**Maximum atomic spin moment and gap between filled and empty levels of point defects in crystals that contain yttrium**

Here we look at 10 point defects in crystals that contain yttrium. Their maximum atomic spin moment and gap between filled and empty levels, given in the table, come from calculations with PBE carried out in SIESTA. We start from structures that had already been relaxed with r2SCAN.

```
crystal    crystal structure                                                     defect  max. spin moment of an atom (μB)  gap between filled and empty levels (eV)
LaYH6O6                  P-6                          Li interstitial, cell of 29 atoms                              0.11                                      0.24
Y3ScO6                    R3                                 Ca-doped, cell of 30 atoms                              0.19                                      0.00
Y3C2I                  P-3m1                  Y vacancy (6-fold site), cell of 23 atoms                              0.33                                      0.00
LuYCl6                   P-6  Cl vacancy (next to 8 Cl, 2 Lu and 1 Y), cell of 23 atoms                              0.35                                      0.25
Ba2YInTe5             Cmc2_1                        Te-on-In antisite, cell of 36 atoms                              0.40                                      0.33
YScSi2O7                  C2                          Li interstitial, cell of 34 atoms                              0.45                                      0.00
Y2Sc4O9                   R3                 Sc vacancy (5-fold site), cell of 59 atoms                              0.47                                      0.42
LaYO3                   P3m1                                Y vacancy, cell of 29 atoms                              0.58                                      0.20
Rb2NaYF6               Fm-3m                                 Zr-doped, cell of 40 atoms                              0.69                                      0.00
Cs2NaYF6               Fm-3m                                 Zr-doped, cell of 40 atoms                              0.79                                      0.00
```

No clear connection between the maximum atomic spin moment and the gap between filled and empty levels can be read from these values.